In the table I have put together the maximum zone-centre phonon frequency without LO shift and lattice parameter a of 11 crystals of space group P3m1. I calculated every value myself in SIESTA at the PBE+D3(BJ) level.

| crystal | max. phonon at Γ, no LO shift (cm⁻¹) | a (Å) |
|---|---|---|
| Ga2InSbAs2 | 246.8 | 4.25 |
| In2SbAs | 206.2 | 4.49 |
| GaInSbP | 330.2 | 4.26 |
| MgHg3Te2S2 | 344.6 | 4.40 |
| ZnCdHgSe3 | 218.5 | 4.26 |
| Cd4SeS3 | 306.2 | 4.17 |
| MgZnSeS | 364.9 | 4.04 |
| GaAlAs2 | 363.5 | 4.02 |
| Ga2AsP | 354.7 | 3.94 |
| ZnCdHgS3 | 322.6 | 4.05 |
| CdHgTeSe | 170.2 | 4.50 |

Crystals with a higher maximum zone-centre phonon frequency without LO shift mostly have a smaller lattice parameter a, though this is a tendency and not a strict rule. I noticed at least one case that does not fit. With 344.6 cm⁻¹, the maximum zone-centre phonon frequency without LO shift of MgHg3Te2S2 is higher than the 246.8 cm⁻¹ of Ga2InSbAs2, but the lattice parameter a of MgHg3Te2S2 is larger, at 4.40 Å against 4.25 Å. I found the largest lattice parameter a for CdHgTeSe, at 4.50 Å, while the smallest belongs to Ga2AsP, at 3.94 Å.